Comparing films that contain silicon by work function and density of states near the Fermi level

Here are 11 films that contain silicon, each with its work function and density of states near the Fermi level as calculated using PBE in CP2K. The crystal structures had already been relaxed with PBEsol before these calculations were made.

\begin{tabular}{lrrrr}
\hline
crystal & crystal structure & film & work function (eV) & DOS within 0.2 eV of the Fermi level (states/eV per atom) \\
\hline
NiSi(100) & Pmmn & 10.4 Å & 4.8 & 0.38 \\
CoPtSiGe(001) & P2\_1 & 11.0 Å & 5.3 & 0.44 \\
PtIrSiGe(100) & Pmn2\_1 & 3.6 Å & 4.7 & 0.45 \\
WMoSi4(001) & I4\_1/amd & 7.8 Å & 4.5 & 0.47 \\
ScVSi4(110) & F222 & 4.1 Å & 3.8 & 0.55 \\
ReSi(001) & P2\_13 & 9.5 Å & 4.7 & 0.58 \\
TiNbSi4(010) & P2\_1/m & 3.6 Å & 4.5 & 0.61 \\
YNi2Si2(100) & I4/mmm & 7.8 Å & 4.3 & 0.64 \\
CaZrCo4Si4(010) & C2/m & 7.6 Å & 4.2 & 0.68 \\
NbSi2(0001) & P6\_222 & 10.9 Å & 4.2 & 0.75 \\
BaSi(001) & Cmcm & 4.1 Å & 2.2 & 1.13 \\
\hline
\end{tabular}

A higher density of states near the Fermi level tends to go with a smaller work function in this table. The trend is not without exceptions. The density of states near the Fermi level of YNi2Si2(100) is higher than that of ScVSi4(110), 0.64 states/eV per atom compared with 0.55 states/eV per atom, but the work function of YNi2Si2(100) is larger: 4.3 eV against 3.8 eV. ReSi(001) and WMoSi4(001) break the pattern too: ReSi(001) has the higher density of states near the Fermi level (0.58 states/eV per atom against 0.47 states/eV per atom), yet its work function, at 4.7 eV, is larger than that of WMoSi4(001) (4.5 eV).